The lattice parameter a, Fermi velocity and density reported here for 14 crystals with the Heusler structure are calculated values. They were obtained with VASP, using r2SCAN.

| crystal | a (Å) | mean Fermi velocity (×10⁵ m/s) | density (g/cm³) |
|---|---|---|---|
| Zn2FeSi | 6.0033 | 4.7 | 6.6 |
| NbCo2Pt | 6.0599 | 3.6 | 12.1 |
| LiMg2Hg | 6.7142 | 11.6 | 5.6 |
| TiCo2Hg | 6.0172 | 2.8 | 11.2 |
| LiIn2Ge | 7.0528 | 6.8 | 5.9 |
| AgPd2Sn | 6.4495 | 9.9 | 10.9 |
| Hf2AlCu | 6.5533 | 3.1 | 10.6 |
| MnPt2Sn | 6.4208 | 8.4 | 14.1 |
| NbCo2Ir | 6.0237 | 3.1 | 12.2 |
| MnGaPt2 | 6.1866 | 7.5 | 14.4 |
| LiAlAg2 | 6.2772 | 12.7 | 6.7 |
| ZrGaNi2 | 6.0616 | 3.4 | 8.3 |
| YCdAu2 | 6.9306 | 7.8 | 11.9 |
| Ni2CuSi | 5.5614 | 6.3 | 8.1 |

A systematic dependence of the Fermi velocity on the density cannot be identified from these data. The highest density in the table is found for MnGaPt2, at 14.4 g/cm³, and the lowest for LiMg2Hg, at 5.6 g/cm³.